### Calculated net spin moment per atom, mean nearest-neighbour distance and density of crystals of two elements

The table below lists the net spin moment per atom, mean nearest-neighbour distance and density of 9 crystals of two elements, calculated with PBEsol in GPAW 26.7.0. For clarity, the mean atomic mass is derived from the formula and is not a calculated result.

```
crystal,structure,net moment per atom (μB),mean atomic mass (u),mean nearest-neighbour distance (Å),density (g/cm³)
NiF2,rutile,0.00,32.2,1.984,4.91
MnO,R-3m,0.00,35.5,2.194,5.59
CrP,zinc blende,1.12,41.5,2.262,3.87
Fe4C,Pm-3m,1.59,47.1,2.021,7.52
AlNi3,P-6m2,0.11,50.8,2.439,7.49
CrNi,CsCl type,1.28,55.3,2.460,8.02
MnNi,Amm2,0.00,56.8,2.463,8.79
AlRu3,Fm-3m,0.31,82.5,2.605,10.07
MnAu,C2/m,0.00,126.0,2.728,13.40
```

The mean nearest-neighbour distance ranges from 1.984 Å for NiF2 to 2.728 Å for MnAu. The mean atomic mass and the mean nearest-neighbour distance broadly rise together. Crystals with a higher mean atomic mass mostly also have a larger mean nearest-neighbour distance. Compare Fe4C with MnO. The mean atomic mass is 47.1 u for Fe4C and 35.5 u for MnO, so it is higher for Fe4C, yet the mean nearest-neighbour distance of Fe4C, 2.021 Å, is smaller than the 2.194 Å of MnO.